The table lists maximum atomic spin moment and formation energy for 15 crystals of space group R3c that contain oxygen. All values were calculated with r2SCAN in VASP 6.6.1.

```
crystal	max. spin moment of an atom (μB)	formation energy (eV/atom)
CuSiO3	0.635	-1.83
TiIrO3	0.635	-1.87
TiGaO3	0.894	-2.54
TiAlO3	0.904	-3.16
TiNiO3	1.599	-2.51
ZrNiO3	1.608	-2.69
HfNiO3	1.612	-2.78
VInO3	1.863	-2.22
VCrO3	2.967	-2.53
TiFeO3	3.742	-2.56
MnFeO3	4.057	-1.81
GaFeO3	4.147	-1.83
VMnO3	4.154	-2.40
TiMnO3	4.431	-2.83
MnGeO3	4.531	-1.85
```

- MnFeO3 has the highest formation energy in the table, at −1.81 eV/atom. TiAlO3 has the lowest, at −3.16 eV/atom.
- No clear pattern links the formation energy to the maximum atomic spin moment in this set.
- The formation energy hardly separates CuSiO3 (−1.83 eV/atom) from MnFeO3 (−1.81 eV/atom). The maximum atomic spin moment does, at 0.635 μB and 4.057 μB.
- Each step down the group in TiNiO3 −2.51 eV/atom, ZrNiO3 −2.69 eV/atom, HfNiO3 −2.78 eV/atom brings a drop in the formation energy.